Here you find calculated density and mean nearest-neighbour distance for 12 crystals of three elements. The method is r2SCAN, and the program is GPAW. The column with mean atomic mass is not a result of the calculations. It follows directly from the formula.

```
crystal	mean atomic mass (u)	density (g/cm³)	mean nearest-neighbour distance (Å)
HfTaSi (P3_212)	129.2	12.124	2.791
AuTe2Cl (Cmcm)	121.9	7.384	2.791
W2SiGe (Cmmm)	117.1	13.001	2.551
Cs3HBr2 (P-6m2)	93.3	3.530	3.501
GaIn3As4 (Cm)	89.2	5.498	2.550
GaInAs2 (Pmn2_1)	83.6	5.446	2.498
Ge2TeS (R-3m)	76.2	5.551	2.791
NiCu2Sn (P-6m2)	76.1	8.047	2.421
TaMo2N3 (P-3m1)	69.1	11.104	2.167
ScGaCu2 (Heusler)	60.4	6.920	2.661
GaB2As3 (P3m1)	52.7	5.264	2.129
Ni4Si3Ge (R3)	49.0	7.022	2.358
```

As a rule, a higher mean atomic mass comes with a larger mean nearest-neighbour distance. There may be exceptions. Not all crystals follow it. W2SiGe has a higher mean atomic mass than Ge2TeS, 117.1 u versus 76.2 u. Its mean nearest-neighbour distance, however, is smaller: 2.551 Å versus 2.791 Å. There is a further exception. GaInAs2 has a higher mean atomic mass than ScGaCu2, 83.6 u against 60.4 u. Its mean nearest-neighbour distance, however, is smaller. The values are 2.498 Å for GaInAs2 and 2.661 Å for ScGaCu2. Cs3HBr2 has the largest mean nearest-neighbour distance in the table, with 3.501 Å. GaB2As3 has the smallest mean nearest-neighbour distance, with 2.129 Å.